### Computed maximum zone-centre phonon frequency without LO shift, minimum optical phonon frequency, basal-plane lattice thermal conductivity at 300 K and density of selected crystals of space group I-4m2

Values of maximum zone-centre phonon frequency without LO shift, minimum optical phonon frequency, basal-plane lattice thermal conductivity at 300 K and density were computed with PET-OMat-S+D3(BJ) in UPET 0.3.1 for 8 crystals of space group I-4m2. They are listed below.

| crystal | max. phonon at Γ, no LO shift (cm⁻¹) | min. optical phonon at Γ (cm⁻¹) | basal-plane lattice thermal conductivity at 300 K (W/(m K)) | density (g/cm³) |
|---|---|---|---|---|
| Zn2HgTe2Se | 192 | 24 | 1.62 | 6.487 |
| NbGaO4 | 663 | 125 | 6.47 | 4.993 |
| Mg3TeSe2 | 313 | 49 | 8.13 | 3.530 |
| Ga3SbAs2 | 251 | 56 | 19.89 | 5.352 |
| Ga3As2P | 348 | 64 | 30.60 | 4.911 |
| Al2InAsP2 | 425 | 75 | 31.68 | 3.725 |
| Al2BAsP2 | 643 | 95 | 31.80 | 3.135 |
| Al2GaAsP2 | 445 | 91 | 46.73 | 3.428 |

A higher basal-plane lattice thermal conductivity at 300 K usually goes together with a lower density in this table. The trend is broken by Ga3As2P and Mg3TeSe2. With 30.60 W/(m K), Ga3As2P has a higher basal-plane lattice thermal conductivity at 300 K than Mg3TeSe2 with 8.13 W/(m K), but the density of Ga3As2P (4.911 g/cm³) is higher than that of Mg3TeSe2 (3.530 g/cm³).